This table brings together 10 crystals that contain indium and reports their formation energy, product of resistivity and mean free path, Drude plasma energy and density, which we compute with r2SCAN in the unnamed code.

| crystal | structure | formation energy (eV/atom) | resistivity × mean free path (×10⁻¹⁶ Ω m²) | Drude plasma energy (eV) | density (g/cm³) |
|---|---|---|---|---|---|
| AlInP2 | R-3m | -0.2208 | 13.30 | 5.08 | 4.599 |
| GaInP2 | R-3m | -0.0482 | 9.41 | 6.69 | 5.468 |
| MgIn2 | Cmmm | -0.0425 | 8.33 | 9.38 | 5.798 |
| GaIn2 | fluorite | 0.0199 | 8.62 | 8.62 | 6.525 |
| In2Ag | antifluorite | -0.0596 | 10.05 | 8.14 | 7.745 |
| In3NiCu | P3m1 | -0.1261 | 16.03 | 5.69 | 8.495 |
| InMo3 | P4/mmm | 0.2423 | 15.20 | 3.72 | 9.826 |
| InAu2SnSb | P3m1 | -0.0685 | 10.00 | 7.55 | 10.172 |
| InCuPd2 | P4/mmm | -0.4305 | 17.13 | 5.06 | 10.653 |
| In2CuIr | P4/mmm | -0.0080 | 12.87 | 4.84 | 12.002 |

Of all entries, InCuPd2 shows the largest product of resistivity and mean free path (17.13 ×10⁻¹⁶ Ω m²), while MgIn2 shows the smallest (8.33 ×10⁻¹⁶ Ω m²). On the whole, the Drude plasma energy falls as the product of resistivity and mean free path rises: where the product of resistivity and mean free path is larger, the Drude plasma energy is mostly lower. Compare In3NiCu with In2CuIr: the product of resistivity and mean free path of In3NiCu, 16.03 ×10⁻¹⁶ Ω m², exceeds that of In2CuIr, 12.87 ×10⁻¹⁶ Ω m², yet the Drude plasma energy of In3NiCu, 5.69 eV, is higher than the 4.84 eV of In2CuIr.